A comparison of band gaps across crystals that contain lithium

Here we consider 6 crystals that contain lithium and report their band gaps, which were calculated at the AM05 level with VASP. The structures used here had previously been relaxed with r2SCAN. The mean atomic mass is not a result of the calculations but follows directly from the chemical formula.

| crystal | mean atomic mass (u) | band gap (eV) |
|---|---|---|
| Li3PO4 (Pnma) | 14.5 | 6.113 |
| KLi3PbO4 (P-1) | 36.8 | 1.698 |
| LiWBiO6 (Imma) | 55.1 | 1.499 |
| Li2AgBi (F-43m) | 82.7 | 0.000 |
| NaLi2Hg (Heusler) | 59.4 | 0.000 |
| LiGa2Pd (Heusler) | 63.2 | 0.000 |

If we separate the 3 crystals that contain oxygen from the rest, their mean band gap is 3.103 eV, against 0.000 eV for the others. The mean atomic mass and the band gap broadly move in opposite directions: where the mean atomic mass is higher, the band gap is usually smaller.